The table below lists the volume per atom, formation energy, density of states near the Fermi level and density of 9 crystals of space group Imma, calculated with PBEsol in Quantum ESPRESSO 7.5.

\begin{tabular}{lrrrr}
\hline
crystal & volume per atom (Å³) & formation energy (eV/atom) & DOS within 0.2 eV of the Fermi level (states/eV per atom) & density (g/cm³) \\
\hline
Si2C & 12.09 & 0.375 & 0.274 & 3.121 \\
TaRu & 15.59 & -0.215 & 0.645 & 15.022 \\
TaVRe & 15.31 & -0.267 & 0.886 & 15.115 \\
TiVRe & 15.05 & -0.290 & 0.497 & 10.480 \\
LaZn2 & 21.02 & -0.349 & 0.798 & 7.100 \\
ZrVRe & 16.50 & -0.364 & 0.594 & 11.015 \\
TiRu & 14.26 & -0.517 & 0.761 & 8.673 \\
SrRuO3 & 11.92 & -1.894 & 0.478 & 6.593 \\
SrNbO3 & 12.90 & -2.953 & 0.262 & 5.881 \\
\hline
\end{tabular}

The highest density of states near the Fermi level in the table belongs to TaVRe, at 0.886 states/eV per atom. The lowest belongs to SrNbO3, at 0.262 states/eV per atom. On the whole, the density of states near the Fermi level is higher where the density is higher, though the tendency is not strict. ZrVRe and LaZn2 run against this tendency. ZrVRe has the higher density of the two (11.015 g/cm³ against 7.100 g/cm³), yet its density of states near the Fermi level is lower (0.594 states/eV per atom against 0.798 states/eV per atom).